Computed volume per atom and density for crystals that contain manganese

This table covers 10 crystals that contain manganese. It shows the volume per atom and density of each. The values were computed with SevenNet-0, using SevenNet.

\begin{tabular}{lrr}
\hline
crystal & volume per atom (Å³) & density (g/cm³) \\
\hline
SrMn7O12 (Im-3) & 10.714 & 5.1 \\
SrMnCuAs2 (I-4m2) & 20.787 & 5.7 \\
MnFeB2 (Pmc2\_1) & 8.186 & 6.7 \\
NaLiMn2O4 (Pmm2) & 10.660 & 4.0 \\
LiMn2Te4 (spinel) & 27.585 & 5.4 \\
MgMn5Se3S3 (P3m1) & 24.476 & 3.6 \\
Mn3Al (P6\_3/mmc) & 11.880 & 6.7 \\
MnCoAs4 (P2/m) & 15.699 & 7.3 \\
Mn3InC (Pm-3m) & 12.314 & 7.9 \\
MnZnAl9Mo (P-6m2) & 15.689 & 4.0 \\
\hline
\end{tabular}

The highest density belongs to Mn3InC, with 7.9 g/cm³. The lowest belongs to MgMn5Se3S3, with 3.6 g/cm³. The volume per atom does not follow the density in any clear way here. The mean atomic mass in u, divided by the volume per atom in Å³, gives the density up to a factor. That factor is 1.6605 for g/cm³.